### Table of shear modulus, density and longitudinal speed of sound for crystals of space group P31m

For 9 crystals of space group P31m I calculated the shear modulus, density and longitudinal speed of sound with PBE in the unnamed code. The results are in the table that follows.

| crystal | shear modulus (GPa) | density (g/cm³) | longitudinal speed of sound (km/s) |
|---|---|---|---|
| Al5GaN6 | 117 | 3.7 | 9.7 |
| Al5GaP6 | 46 | 2.6 | 7.4 |
| Mg2Zn3CdO6 | 39 | 4.9 | 5.9 |
| Al5GaAs6 | 39 | 3.8 | 5.5 |
| MgZn3Cd2O6 | 32 | 5.5 | 5.3 |
| AlGa2In3As3P3 | 32 | 4.6 | 4.7 |
| Al5GaSb6 | 28 | 4.3 | 4.5 |
| Cd6Te2SeS3 | 15 | 5.1 | 3.5 |
| Zn3Hg3Te2Se3S | 18 | 6.5 | 3.3 |

I see a tendency for the density to run against the shear modulus: where the shear modulus is higher, the density is mostly lower. Not every crystal fits. Compared with Al5GaSb6, Mg2Zn3CdO6 has a higher shear modulus (39 GPa versus 28 GPa) but a higher density (4.9 g/cm³ versus 4.3 g/cm³).